Densities of states near the Fermi level of crystals of four elements

For 7 crystals of four elements, the densities of states near the Fermi level below were calculated with LDA using GPAW. Geometries come from a prior relaxation with PBEsol. The mean atomic mass is not calculated but follows from the formula.

```
crystal             mean atomic mass (u)  DOS within 0.2 eV of the Fermi level (states/eV per atom)
ZrHfNbN3 (Imm2)                     67.4                                                       0.32
TiCdAg2O4 (P-3m1)                   55.0                                                       0.87
Ti2INF2 (Pmmm)                      45.8                                                       0.39
ZrNbPb2O6 (R3m)                     69.5                                                       0.35
AlGa2AsN2 (P3m1)                    44.9                                                       0.16
Sc2ZrAs2Se2 (Pmmm)                  69.8                                                       0.40
Ti2MoCN2 (P3m1)                     38.6                                                       0.47
```

Of these crystals, TiCdAg2O4 has the highest density of states near the Fermi level, at 0.87 states/eV per atom, and AlGa2AsN2 the lowest density of states near the Fermi level, at 0.16 states/eV per atom. In this table, the mean atomic mass does not follow the density of states near the Fermi level in any clear way. Of the crystals, 3 contain titanium. Their mean density of states near the Fermi level is 0.58 states/eV per atom, against 0.31 states/eV per atom for the rest.